The following table holds the density of states near the Fermi level, density and volume per atom of 12 crystals of space group Cmmm. Each value was obtained from a PBE calculation in VASP 6.6.1.

| crystal | DOS within 0.2 eV of the Fermi level (states/eV per atom) | density (g/cm³) | volume per atom (Å³) |
|---|---|---|---|
| Mn2Ni2N | 0.73 | 7.48 | 10.712 |
| ZrTi2Si2Ge | 0.57 | 5.34 | 16.363 |
| TiFeH2 | 0.66 | 5.87 | 7.473 |
| Zr3S4 | 0.50 | 4.84 | 19.682 |
| NbSO | 0.53 | 4.99 | 15.640 |
| BaZrInSi2 | 0.41 | 5.36 | 24.751 |
| GdGa2Cu | 0.59 | 7.82 | 19.134 |
| TaAg | 0.69 | 13.43 | 17.854 |
| MgCdSn2S4 | 0.14 | 4.69 | 22.252 |
| Al2Mo | 0.73 | 5.43 | 15.286 |
| Zr2ZnInNi | 0.60 | 7.58 | 18.448 |
| TiNbAl6 | 0.32 | 3.93 | 15.973 |

Where the density of states near the Fermi level is higher, the density is usually higher too. The tendency does not hold for Al2Mo and GdGa2Cu. Although the density of states near the Fermi level is higher for Al2Mo, at 0.73 states/eV per atom compared with 0.59 states/eV per atom, its density of 5.43 g/cm³ is lower than the 7.82 g/cm³ of GdGa2Cu. The tendency also fails for NbSO and BaZrInSi2. The density of states near the Fermi level is higher for NbSO (0.53 states/eV per atom) than for BaZrInSi2 (0.41 states/eV per atom). The density, by contrast, is lower for NbSO (4.99 g/cm³) than for BaZrInSi2 (5.36 g/cm³). At 13.43 g/cm³, the density of TaAg is the highest in the table. At the other end stands TiNbAl6, with 3.93 g/cm³.